Computed mean nearest-neighbour distances of crystals of three elements

Below are 9 crystals of three elements. Their mean nearest-neighbour distances come from PBE+D3(BJ) calculations carried out in CP2K. Only the mean atomic mass is taken from the formula. The other values are calculated.

| crystal | structure | mean nearest-neighbour distance (Å) | mean atomic mass (u) |
|---|---|---|---|
| CaAgAs | P-62m | 2.81 | 74 |
| InSbS3 | C2/m | 2.64 | 67 |
| AlIn5As6 | Cm | 2.57 | 88 |
| Ag4AsF | R-3m | 2.49 | 88 |
| AlBSb2 | P-6m2 | 2.40 | 70 |
| Si4Ge3C | Amm2 | 2.16 | 43 |
| GaIn3N4 | P-43m | 2.06 | 59 |
| CuSnO2 | P4mm | 2.05 | 54 |
| AlB3P4 | Imm2 | 1.91 | 23 |

- Comparing any two crystals, the one with the larger mean nearest-neighbour distance usually has the higher mean atomic mass too.
- The tendency does not hold for InSbS3 and Ag4AsF. Although InSbS3 has the larger mean nearest-neighbour distance, 2.64 Å compared with 2.49 Å, its mean atomic mass of 67 u is lower than the 88 u of Ag4AsF.
- The largest mean nearest-neighbour distance belongs to CaAgAs, at 2.81 Å. The smallest belongs to AlB3P4, at 1.91 Å.